### Sheets that contain tellurium: work function and energy above the bulk

The table lists the work function and energy above the bulk of 17 sheets that contain tellurium, all calculated with r2SCAN+D3(BJ) in GPAW 26.7.0.

```
crystal            form  work function (eV)  energy above the bulk (J/m²)
ZrNbTe2S2  single layer               4.861                           0.4
TaTe2      single layer               4.880                           0.5
As2TeC2    single layer               4.800                           0.5
PtTe           2 layers               4.729                           0.7
InSbTe3        2 layers               5.242                           0.3
TaIrTe4        2 layers               4.516                           0.4
SnTeS          4 layers               5.041                           0.3
ZrTe5      single layer               4.444                           0.3
WMoTe4         2 layers               4.665                           0.4
TiTe2          3 layers               4.981                           0.5
In2Te3         3 layers               5.509                           0.4
VTe2           4 layers               5.010                           0.5
CuTe       single layer               4.677                           0.5
WTe2           2 layers               4.625                           0.4
TaPtTe5        2 layers               4.840                           0.4
Hf3TiTe8   single layer               4.925                           0.3
Zr4Te5Se3      2 layers               4.997                           0.4
```

Of all entries, In2Te3 shows the largest work function (5.509 eV), while ZrTe5 shows the smallest work function (4.444 eV). Across the table, the energy above the bulk and the work function vary without a clear pattern between them.